The table below lists the defect formation energy, density of states near the Fermi level, maximum shift of a host atom and outward shift of the neighbours of 18 point defects in crystals that contain tungsten, all calculated with PBEsol in the unnamed plane-wave code.

```
crystal     crystal structure                                                     defect  defect formation energy (eV)  DOS within 0.4 eV of the Fermi level (states/eV per atom)  max. shift of a host atom (Å)  mean outward shift of neighbours (Å)
RuW                   WC type                         W-on-Ru antisite, cell of 36 atoms                           0.8                                                        0.9                            0.0                                 0.025
W5Ge3                P6_3/mcm                         W-on-Ge antisite, cell of 32 atoms                           0.1                                                        0.6                            0.2                                -0.013
WMo8                   I4/mmm          W-on-Mo antisite (next to 8 Mo), cell of 27 atoms                           0.0                                                        0.6                            0.0                                 0.002
AlW2N                P6_3/mmc                         W-on-Al antisite, cell of 32 atoms                           1.2                                                        0.6                            0.1                                 0.002
WMoN2                    P3m1                               Mo vacancy, cell of 35 atoms                           2.0                                                        0.5                            0.3                                 0.049
NbWMo                    P3m1                        Mo-on-Nb antisite, cell of 27 atoms                           0.1                                                        0.5                            0.0                                -0.019
W2C                      Pbcn                                C vacancy, cell of 23 atoms                           0.4                                                        0.5                            0.1                                -0.054
TaWMoP3                  P3m1                        Ta-on-Mo antisite, cell of 24 atoms                          -0.5                                                        0.4                            0.0                                 0.024
WMo7N8                   Pmm2                 Mo vacancy (site 1 of 5), cell of 31 atoms                           1.4                                                        0.4                            0.2                                 0.026
Hf3W3C5                    Cm           W-on-Hf antisite (site 2 of 2), cell of 33 atoms                           2.3                                                        0.4                            0.1                                -0.035
W2MoSi6                  C2/m  Si vacancy (next to 3 Mo, 5 Si and 2 W), cell of 26 atoms                           3.0                                                        0.4                            0.1                                -0.024
WSiC2                     R3m                  C vacancy (3-fold site), cell of 27 atoms                           1.2                                                        0.3                            0.5                                -0.186
WP2                      C2/m                                W vacancy, cell of 35 atoms                           1.3                                                        0.3                            0.2                                -0.049
Ta2W2Si7Ge                 Cm                 Si vacancy (site 4 of 7), cell of 35 atoms                           2.8                                                        0.3                            0.2                                -0.017
Nb2WSi3C6                P3m1                         Nb-on-W antisite, cell of 48 atoms                          -1.0                                                        0.3                            0.1                                 0.064
Ta2NbAl12W               Pmmm                 Al vacancy (site 5 of 6), cell of 31 atoms                           1.6                                                        0.2                            0.1                                -0.037
TaWSi4                   C2/m                         Si-on-W antisite, cell of 36 atoms                           3.7                                                        0.2                            0.1                                 0.062
TaWN2                   P-6m2                                W vacancy, cell of 35 atoms                          -1.9                                                        0.2                            0.1                                 0.055
```

In this set of crystals, the defect formation energy shows no clear dependence on the outward shift of the neighbours. Among the crystals listed, the Nb-on-W antisite in Nb2WSi3C6 has the largest outward shift of the neighbours, at 0.064 Å, while the C vacancy in WSiC2 has the smallest, at -0.186 Å. For the 4 entries that contain carbon, the outward shift of the neighbours averages -0.053 Å. The corresponding mean for the other entries is 0.006 Å. Only neutral defects are treated, and the energies assume that atoms are exchanged with the pure elements.